Using GPAW 26.7.0 at the LDA level, we calculated the work function, mean nearest-neighbour distance, density of states near the Fermi level and band gap of 7 films with (11-20) faces. The values are listed below.

```json
[
  {"crystal": "TaN(11-20)", "crystal structure": "WC type", "film": "4.4 Å", "work function (eV)": 4.4, "mean nearest-neighbour distance (Å)": 2.084, "DOS within 0.2 eV of the Fermi level (states/eV per atom)": 1.0, "band gap (eV)": 0.0},
  {"crystal": "Tl3CdPb2(11-20)", "crystal structure": "–", "film": "10 Å, Cd at the surface", "work function (eV)": 4.2, "mean nearest-neighbour distance (Å)": 3.160, "DOS within 0.2 eV of the Fermi level (states/eV per atom)": 0.6, "band gap (eV)": 0.0},
  {"crystal": "InTl3Pb2(11-20)", "crystal structure": "–", "film": "10 Å, In at the surface", "work function (eV)": 4.1, "mean nearest-neighbour distance (Å)": 3.221, "DOS within 0.2 eV of the Fermi level (states/eV per atom)": 0.5, "band gap (eV)": 0.0},
  {"crystal": "TaNbC2(11-20)", "crystal structure": "R-3m", "film": "7.8 Å", "work function (eV)": 4.2, "mean nearest-neighbour distance (Å)": 2.123, "DOS within 0.2 eV of the Fermi level (states/eV per atom)": 0.5, "band gap (eV)": 0.0},
  {"crystal": "TlPb(11-20)", "crystal structure": "–", "film": "10 Å, Pb at the surface", "work function (eV)": 4.0, "mean nearest-neighbour distance (Å)": 3.272, "DOS within 0.2 eV of the Fermi level (states/eV per atom)": 0.4, "band gap (eV)": 0.0},
  {"crystal": "ZnPd(11-20)", "crystal structure": "R-3m", "film": "7.1 Å", "work function (eV)": 4.7, "mean nearest-neighbour distance (Å)": 2.519, "DOS within 0.2 eV of the Fermi level (states/eV per atom)": 0.3, "band gap (eV)": 0.0},
  {"crystal": "SiGe2C(11-20)", "crystal structure": "R3m", "film": "8.8 Å", "work function (eV)": 4.7, "mean nearest-neighbour distance (Å)": 2.063, "DOS within 0.2 eV of the Fermi level (states/eV per atom)": 0.3, "band gap (eV)": 0.0}
]
```

Of the crystals in the table, TlPb(11-20) has the largest mean nearest-neighbour distance (3.272 Å) and SiGe2C(11-20) the smallest mean nearest-neighbour distance (2.063 Å). The mean nearest-neighbour distance and the work function broadly move in opposite directions. A crystal with a larger mean nearest-neighbour distance will usually have a smaller work function, though not always. Compare ZnPd(11-20) with TaN(11-20): ZnPd(11-20) has the larger mean nearest-neighbour distance (2.519 Å against 2.084 Å) but the larger work function (4.7 eV against 4.4 eV).